## Table of shear modulus, longitudinal speed of sound and elastic constant C11 for crystals of space group R3m

I calculated the shear modulus, longitudinal speed of sound and elastic constant C11 of 9 crystals of space group R3m with PET-MAD-S 1.6, using UPET, and the values are collected in the table below.

| crystal | shear modulus (GPa) | longitudinal speed of sound (km/s) | C11 (GPa) |
|---|---|---|---|
| HfWMoC2 | 131.8 | 5.7 | 405.8 |
| Zr2HfNb2N5 | 114.7 | 6.5 | 364.7 |
| GaB6Sb2As5 | 85.6 | 6.4 | 231.9 |
| Al2GaIn2N5 | 83.7 | 7.1 | 302.5 |
| Al3B2As2P3 | 63.5 | 7.5 | 176.4 |
| AlIn4As2P3 | 30.3 | 4.7 | 109.5 |
| Al2Ga2InSb5 | 25.3 | 4.0 | 85.4 |
| MgZn3HgS5 | 24.8 | 4.7 | 98.6 |
| ZnCdTe2 | 18.4 | 3.4 | 68.5 |

I see a general trend: a higher shear modulus usually comes with a higher elastic constant C11. One case that goes against this is GaB6Sb2As5 and Al2GaIn2N5: GaB6Sb2As5 has the higher shear modulus of the two (85.6 GPa against 83.7 GPa), yet its elastic constant C11 of 231.9 GPa is lower than the 302.5 GPa of Al2GaIn2N5. I get the highest elastic constant C11 for HfWMoC2 (405.8 GPa) and the lowest elastic constant C11 for ZnCdTe2 (68.5 GPa).